### Crystals that contain nitrogen: calculated mean nearest-neighbour distance, density and formation energy

The mean nearest-neighbour distance, density and formation energy of 8 crystals that contain nitrogen are listed below. They were computed with UPET 0.3.1, using PET-MAD-S 1.6+D3(BJ). The mean atomic mass is not a result of the calculations. It follows from the formula.

```
crystal,structure,mean atomic mass (u),mean nearest-neighbour distance (Å),density (g/cm³),formation energy (eV/atom)
InB7N8,Cm,18.9,1.4883,2.71,-1.00
Al2PN,Pmc2_1,24.7,2.0244,2.81,-0.98
Al2Ga2InN5,Cm,37.8,1.9173,5.41,-0.96
Al3GaIn2N6,P31c,38.7,1.9332,5.32,-0.94
Si2GeN4,Imma,26.4,1.8151,5.05,-0.82
Be2InN2Cl,P-6m2,32.7,1.9562,4.96,-0.56
GeSn2N4,P2_1/m,52.3,1.9186,5.74,0.06
AuC2N3,Cmcm,43.8,1.3141,5.36,0.37
```

Most crystals with a higher mean atomic mass also have a higher density. The rule is not strict. Al3GaIn2N6 does not fit the pattern when set beside Al2Ga2InN5. Its mean atomic mass is higher (38.7 u against 37.8 u). Its density is lower (5.32 g/cm³ against 5.41 g/cm³). Density is the mean atomic mass divided by the volume per atom. With mass in u and volume in Å³, the quotient is multiplied by 1.6605 to give g/cm³. The density ranges from 2.71 g/cm³ for InB7N8 to 5.74 g/cm³ for GeSn2N4.